Calculated density of states near the Fermi level and mean nearest-neighbour distance for crystals of space group Pmm2 that contain carbon

Listed here are the density of states near the Fermi level and mean nearest-neighbour distance of 9 crystals of space group Pmm2 that contain carbon. All values were obtained from PBE calculations run in Quantum ESPRESSO 7.5.

| crystal | DOS within 0.2 eV of the Fermi level (states/eV per atom) | mean nearest-neighbour distance (Å) |
|---|---|---|
| TaMoCN | 0.12 | 2.200 |
| SnGeSiC | 0.32 | 2.129 |
| RePC | 0.33 | 1.827 |
| GeSn2C | 0.43 | 2.260 |
| RuPC | 0.45 | 1.812 |
| WMoSiC | 0.48 | 2.290 |
| TaNb3CN3 | 0.48 | 2.200 |
| MoPC | 0.50 | 1.849 |
| TaSiSnC | 0.58 | 2.144 |

The smallest mean nearest-neighbour distance is obtained for RuPC (1.812 Å) and the largest mean nearest-neighbour distance for WMoSiC (2.290 Å). The values of density of states near the Fermi level show no clear dependence on mean nearest-neighbour distance here. A pair with nearly identical mean nearest-neighbour distance is SnGeSiC and TaSiSnC, at 2.129 Å and 2.144 Å. Their values of density of states near the Fermi level, 0.32 states/eV per atom and 0.58 states/eV per atom, are quite different.